**Table of elastic constant C44 and Debye temperature for crystals of three elements**

Listed here are elastic constant C44 and Debye temperature for 10 crystals of three elements. The values were obtained from calculations with PBEsol in VASP 6.6.1.

```
crystal	C44 (GPa)	elastic Debye temperature (K)
NaMgBi (P4/nmm)	10.75	182.4
TlNi2S2 (I4/mmm)	16.30	213.8
KTaSe3 (cubic perovskite)	23.90	272.6
TaFe2W (Heusler)	75.64	286.7
AlIn3P4 (P-4m2)	46.08	329.2
MgIn2O4 (spinel)	71.94	452.2
Mg2Ni3N (R-3m)	38.29	460.4
SrFeO3 (cubic perovskite)	109.76	624.4
MgNi2O3 (P-3m1)	102.64	642.8
Si5PbC6 (P31m)	126.42	805.0
```

At the top of the range in Debye temperature stands Si5PbC6 with 805.0 K. At the bottom stands NaMgBi with 182.4 K. Where the elastic constant C44 is higher, the Debye temperature is usually higher too. One exception is given by TaFe2W and Mg2Ni3N, with values of elastic constant C44 of 75.64 GPa and 38.29 GPa and values of Debye temperature of 286.7 K and 460.4 K. Here the crystal with the higher elastic constant C44, TaFe2W, has the lower Debye temperature. The mean Debye temperature is 573.1 K for the 3 crystals that contain oxygen and 364.3 K for all others.